### Computed values of effective electron mass, lattice parameter a and effective hole mass for crystals of space group Pmm2 that contain selenium

I used VASP with PBEsol to calculate the effective electron mass, lattice parameter a and effective hole mass for 13 crystals of space group Pmm2 that contain selenium. The table gives the values I obtained.

| crystal | electron mass (mₑ) | a (Å) | hole mass (mₑ) |
|---|---|---|---|
| MgZn5Se6 | 0.107 | 4.0186 | 0.26 |
| Zn3CdTe3Se | 0.075 | 4.2996 | 0.17 |
| Cd8Te7Se | 0.051 | 4.5603 | 0.13 |
| Zn6Te2SeS3 | 0.118 | 4.0044 | 0.25 |
| Zn3HgSe2S2 | 0.082 | 3.9488 | 0.20 |
| Zn8Te7Se | 0.090 | 4.2598 | 0.20 |
| TaNbSe5 | 0.728 | 4.7472 | 1.22 |
| Mg2Cd4Te5Se | 0.102 | 4.5404 | 0.24 |
| MgBeCd2Se4 | 0.135 | 4.0659 | 0.29 |
| ZnBeCd2Se4 | 0.108 | 4.0102 | 0.23 |
| Zn2Cd4Te5Se | 0.060 | 4.4365 | 0.14 |
| ZrHfSe2O2 | 0.214 | 3.9298 | 0.43 |
| MgCd3Te2SeS | 0.097 | 4.3974 | 0.52 |

In general I found that a larger effective hole mass goes together with a larger effective electron mass, but not in every case. I noticed at least one case that does not fit. With 0.52 mₑ, the effective hole mass of MgCd3Te2SeS is larger than the 0.25 mₑ of Zn6Te2SeS3, but the effective electron mass of MgCd3Te2SeS is smaller, at 0.097 mₑ against 0.118 mₑ. I found the largest effective hole mass for TaNbSe5, at 1.22 mₑ, while the smallest belongs to Cd8Te7Se, at 0.13 mₑ. The 7 crystals that contain zinc have a mean effective hole mass of 0.21 mₑ, while the others have a mean of 0.47 mₑ.